## Computed distance to the site's neighbours and change in volume per atom across point defects in crystals that contain fluorine

This table collects calculated distance to the site's neighbours and change in volume per atom for 10 point defects in crystals that contain fluorine, obtained with SevenNet-0 in SevenNet.

| crystal | crystal structure | defect | mean distance to neighbours (Å) | change in volume (%) |
|---|---|---|---|---|
| Ca3PbF8 | Pm-3m | S-doped, cell of 24 atoms | 2.852 | 5.693 |
| Li2AgF4 | C2/c | 25% Mg | 2.008 | 4.153 |
| PbClF | P6_3/mmc | 25% O | 2.416 | 0.863 |
| SrClF | P4/nmm | 25% O | 2.537 | 0.516 |
| Cs3AlF6 | Fm-3m | H-doped, cell of 40 atoms | 1.764 | 0.288 |
| Pb2BrClF2 | P4mm | S-doped, cell of 24 atoms | 3.144 | 0.256 |
| KSrCO3F | Amm2 | Bi-doped, +2% biaxial strain in the (11-20) plane, cell of 28 atoms | 2.553 | -0.679 |
| Cs2ClF | R-3m | Ba-doped, −1.2% biaxial strain in the (0001) plane, cell of 28 atoms | 2.873 | -0.939 |
| ZrTiF6 | Fm-3m | Sc-doped, cell of 32 atoms | 2.057 | -1.873 |
| PbF2 | Immm | 25% O, +1.6% biaxial strain in the (110) plane | 2.519 | -4.001 |

The largest change in volume per atom in the table belongs to S-doped Ca3PbF8 (5.693 %), the smallest to PbF2 with 25% O (-4.001 %). In this table, change in volume per atom and distance to the site's neighbours show no clear relation.